## Computed maximum atomic spin moment, mean nearest-neighbour distance and formation energy, crystals that contain chlorine

The data set covers 7 crystals that contain chlorine. Their maximum atomic spin moment, mean nearest-neighbour distance and formation energy are computed values, from LDA calculations run in GPAW 26.7.0.

```
crystal           structure  max. spin moment of an atom (μB)  mean nearest-neighbour distance (Å)  formation energy (eV/atom)
TiClF              P6_3/mmc                              0.55                               2.0704                       −2.12
TiClF3     cubic perovskite                              0.00                               2.1118                       −2.63
ZrTiCl2F2             P-3m1                              0.82                               2.1234                       −2.09
ZrTiCl2F2             P-6m2                              0.70                               2.1236                       −2.10
Cu2Cl3                 R-3c                              0.23                               2.3678                       −0.64
Li6NiCl8              Fm-3m                              1.41                               2.4186                       −1.77
TiBrCl               P4/nmm                              1.38                               2.6856                       −1.22
```

- Sorting the table by mean nearest-neighbour distance shows that the formation energy is mostly higher where the mean nearest-neighbour distance is larger, though not in every case.
- One counter-example is TiClF3, whose mean nearest-neighbour distance of 2.1118 Å is larger than the 2.0704 Å of TiClF. Even so, its formation energy is lower, at −2.63 eV/atom compared with −2.12 eV/atom.
- The largest mean nearest-neighbour distance in the table belongs to TiBrCl (2.6856 Å), and the smallest to TiClF (2.0704 Å).